**Crystals of space group P-43m that contain carbon compared by lattice parameter a and Young's modulus**

Below are the lattice parameter a and Young's modulus of 10 crystals of space group P-43m that contain carbon. Each value comes from a PET-OMAD-S calculation carried out in UPET.

| crystal | a (Å) | Young's modulus (GPa) |
|---|---|---|
| HfW3C4 | 4.7376 | 96.7 |
| Ge7C | 5.3953 | 110.2 |
| ZrSn3C4 | 5.0534 | 147.9 |
| Ta3SiC4 | 4.6986 | 189.8 |
| Si5C3 | 4.6430 | 261.8 |
| Li4AlGa3C4 | 4.9280 | 275.9 |
| Si3SnC4 | 4.5237 | 347.0 |
| SnC7 | 3.9924 | 464.4 |
| GeC7 | 3.8383 | 687.7 |
| SiC7 | 3.7889 | 711.0 |

Of the crystals in the table, SiC7 has the highest Young's modulus, at 711.0 GPa, while HfW3C4 has the lowest, at 96.7 GPa. Crystals with a larger lattice parameter a tend to have a lower Young's modulus. One exception is ZrSn3C4, which has a larger lattice parameter a than HfW3C4 (5.0534 Å against 4.7376 Å) but a higher Young's modulus (147.9 GPa against 96.7 GPa). The Young's modulus falls step by step along SiC7 711.0 GPa, GeC7 687.7 GPa, SnC7 464.4 GPa, where one element is replaced by the next one down its group.